Calculated defect formation energy and density of states near the Fermi level for point defects in crystals that contain titanium

For 8 point defects in crystals that contain titanium we have calculated the defect formation energy and density of states near the Fermi level with PBE, using VASP, and the results are collected in the following table.

```
crystal,crystal structure,defect,defect formation energy (eV),DOS within 0.4 eV of the Fermi level (states/eV per atom)
TiTaC2,P4/mmm,"Ta vacancy, cell of 31 atoms",6.4,0.272
TiTaWC3,Amm2,"Ta vacancy (site 1 of 2), cell of 23 atoms",4.2,0.330
TiMo2Si6,C222,"Mo vacancy, cell of 35 atoms",3.2,0.371
Ti6CN5,Cmmm,"B interstitial, cell of 25 atoms",4.6,0.394
HfTi2N3,I4/mmm,"Ti-on-Hf antisite, cell of 30 atoms",0.1,0.413
Ti3WSi4,Pmm2,"N interstitial, −0.5% biaxial strain in the (001) plane, cell of 33 atoms",-0.8,0.560
Ti4NiPt3Si8,Pm,"Si vacancy (next to 4 Pt and 2 Ti), cell of 31 atoms",1.3,0.619
TiNi,P2_1/m,"B interstitial, −1.5% biaxial strain in the (010) plane, cell of 25 atoms",0.0,0.930
```

On the whole, crystals with a higher defect formation energy tend to have a lower density of states near the Fermi level, although the trend is not without exceptions. The B interstitial in Ti6CN5 is one case that doesn't fit. Its defect formation energy of 4.6 eV is higher than the 4.2 eV of the Ta vacancy in TiTaWC3. Its density of states near the Fermi level of 0.394 states/eV per atom is higher than the 0.330 states/eV per atom of the Ta vacancy in TiTaWC3. The 3 crystals that contain carbon have a mean defect formation energy of 5.1 eV, while the remaining ones average 0.8 eV. The defect formation energy is highest for the Ta vacancy in TiTaC2, where it reaches 6.4 eV, and lowest for the N interstitial in Ti3WSi4, where it comes to −0.8 eV.